# Computed maximum gap near the Fermi level and maximum atomic spin moment of cadmium-doped crystals

We report the maximum gap near the Fermi level and maximum atomic spin moment of 8 cadmium-doped crystals. All values were obtained from r2SCAN calculations performed with the unnamed plane-wave code. The geometries used here were obtained from an earlier relaxation with PBEsol.

| crystal | crystal structure | defect | max. gap near the Fermi level (eV) | max. spin moment of an atom (μB) |
|---|---|---|---|---|
| GeBi2Te4 | – | Cd-doped, sheet, cell of 28 atoms | 1.031 | 0.076 |
| Sc2GaInN4 | P2_1/m | Cd-doped, cell of 32 atoms | 1.342 | 0.169 |
| AlGaO3 | Cm | Cd-doped, cell of 30 atoms | 3.494 | 0.218 |
| AlGa2InO6 | Cm | Cd-doped, cell of 30 atoms | 2.523 | 0.181 |
| InGaZnO4 | R3m | Cd-doped, cell of 28 atoms | 1.430 | 0.254 |
| CsLaS2 | R-3m | Cd-doped, cell of 28 atoms | 2.614 | 0.119 |
| Na4TiP2O9 | Cmme | Cd-doped, cell of 32 atoms | 3.478 | 0.366 |
| AlGaCu2O4 | C2/m | Cd-doped, +2.4% biaxial strain in the (10-10) plane, cell of 32 atoms | 1.157 | 0.106 |

- With some exceptions, the crystals with a larger maximum atomic spin moment also show a larger maximum gap near the Fermi level.
- A counterexample is given by Cd-doped InGaZnO4 and Cd-doped CsLaS2. With a maximum atomic spin moment of 0.254 μB, Cd-doped InGaZnO4 exceeds Cd-doped CsLaS2 (0.119 μB) in this respect, but its maximum gap near the Fermi level, 1.430 eV, is smaller than the 2.614 eV found for Cd-doped CsLaS2.
- Of all entries, Cd-doped AlGaO3 shows the largest maximum gap near the Fermi level, 3.494 eV, whereas the maximum gap near the Fermi level of Cd-doped GeBi2Te4, 1.031 eV, is the smallest.